**Crystals of space group C2/m: calculated densities of states near the Fermi level**

Using FLEUR at the PBEsol level, we have calculated the densities of states near the Fermi level of 15 crystals of space group C2/m. The results are collected in the table below. All structures had been optimised with r2SCAN before the present calculations. The mean atomic mass listed in the table is obtained from the composition alone and not from the calculations.

| crystal | mean atomic mass (u) | DOS within 0.2 eV of the Fermi level (states/eV per atom) |
|---|---|---|
| In3Ag2Sn | 113.2 | 0.42 |
| TaW6 | 183.4 | 0.37 |
| NbW6 | 170.8 | 0.38 |
| CaHfPd4P4 | 76.8 | 0.30 |
| V2CoSe4 | 68.1 | 0.77 |
| CoNiAu2Sn4 | 123.3 | 0.53 |
| Ni3Sn4 | 93.0 | 0.42 |
| Ni3Se4 | 70.3 | 0.58 |
| CaZrPd4P4 | 68.1 | 0.34 |
| MoP2 | 52.6 | 0.24 |
| CaTiPd4P4 | 63.8 | 0.47 |
| Ti2Mo3 | 76.7 | 1.08 |
| WMo5 | 110.6 | 0.58 |
| AlCu | 45.3 | 0.21 |
| ZrTi2TaN4 | 53.0 | 0.41 |

Ti2Mo3 shows the highest density of states near the Fermi level of the set (1.08 states/eV per atom). At the other end lies AlCu, with 0.21 states/eV per atom. The mean atomic mass and the density of states near the Fermi level do not appear to be related in any systematic way here. The density of states near the Fermi level declines consistently through CaTiPd4P4 0.47 states/eV per atom, CaZrPd4P4 0.34 states/eV per atom, CaHfPd4P4 0.30 states/eV per atom, a sequence in which only one element changes, down a single group. Comparing CaHfPd4P4 with Ti2Mo3, the mean atomic mass is almost unchanged (76.8 u and 76.7 u), yet the density of states near the Fermi level separates them clearly, with 0.30 states/eV per atom and 1.08 states/eV per atom. It should be borne in mind that such calculations cannot show whether every crystal considered here can be made, and some are purely hypothetical.